The mean nearest-neighbour distance and energy above the bulk of 8 sheets that contain hafnium are tabulated below. I obtained them from calculations with PET-OMat-S+D3(BJ), carried out in UPET 0.3.1.

| crystal | form | mean nearest-neighbour distance (Å) | energy above the bulk (J/m²) |
|---|---|---|---|
| ZrHfSnSe6 | single layer | 2.6898 | 0.39 |
| ZrHf2Se6 | single layer | 2.6737 | 0.43 |
| HfSe2 | single layer | 2.6732 | 0.42 |
| ZrHf3Se8 | 2 layers | 2.6705 | 0.45 |
| Hf3Se5S | 2 layers | 2.6210 | 0.44 |
| ZrHfSe3S | 3 layers | 2.6097 | 0.44 |
| HfSeS | 2 layers | 2.5834 | 0.42 |
| HfS2 | single layer | 2.5421 | 0.40 |

I find the highest energy above the bulk for ZrHf3Se8, 0.45 J/m², and the lowest energy above the bulk for ZrHfSnSe6, 0.39 J/m². There is no consistent pattern linking mean nearest-neighbour distance to energy above the bulk among these entries.